### Density and volume per atom of crystals of two elements: calculated values

This exercise uses calculated data for 12 crystals of two elements. The table gives density and volume per atom, obtained with TPSS in VASP. The mean atomic masses require no calculation. They are taken from the formulas.

<table>
<tr><th>crystal</th><th>density (g/cm³)</th><th>volume per atom (Å³)</th><th>mean atomic mass (u)</th></tr>
<tr><td>CoIr (WC type)</td><td>16.3</td><td>12.8</td><td>125.6</td></tr>
<tr><td>CuO (zinc blende)</td><td>5.8</td><td>11.5</td><td>39.8</td></tr>
<tr><td>PtTe (zinc blende)</td><td>9.9</td><td>27.1</td><td>161.3</td></tr>
<tr><td>GaN (wurtzite)</td><td>6.0</td><td>11.6</td><td>41.9</td></tr>
<tr><td>PbS (Cmcm)</td><td>7.6</td><td>26.2</td><td>119.6</td></tr>
<tr><td>InSe (CsCl type)</td><td>6.9</td><td>23.3</td><td>96.9</td></tr>
<tr><td>PtSe2 (CdI2 type)</td><td>9.0</td><td>21.8</td><td>117.7</td></tr>
<tr><td>GaAs (wurtzite)</td><td>5.2</td><td>23.2</td><td>72.3</td></tr>
<tr><td>AuSb2 (fluorite)</td><td>9.2</td><td>26.6</td><td>146.8</td></tr>
<tr><td>PdTe (WC type)</td><td>8.6</td><td>22.5</td><td>117.0</td></tr>
<tr><td>SnTe (CsCl type)</td><td>7.3</td><td>28.1</td><td>123.2</td></tr>
<tr><td>EuO2 (fluorite)</td><td>7.6</td><td>13.4</td><td>61.3</td></tr>
</table>

The volume per atom and the mean atomic mass go roughly hand in hand here. A larger volume per atom generally comes with a higher mean atomic mass. InSe and CoIr run against this tendency. Although InSe has the larger volume per atom (23.3 Å³, compared with 12.8 Å³ for CoIr), its mean atomic mass of 96.9 u is lower than the 125.6 u of CoIr.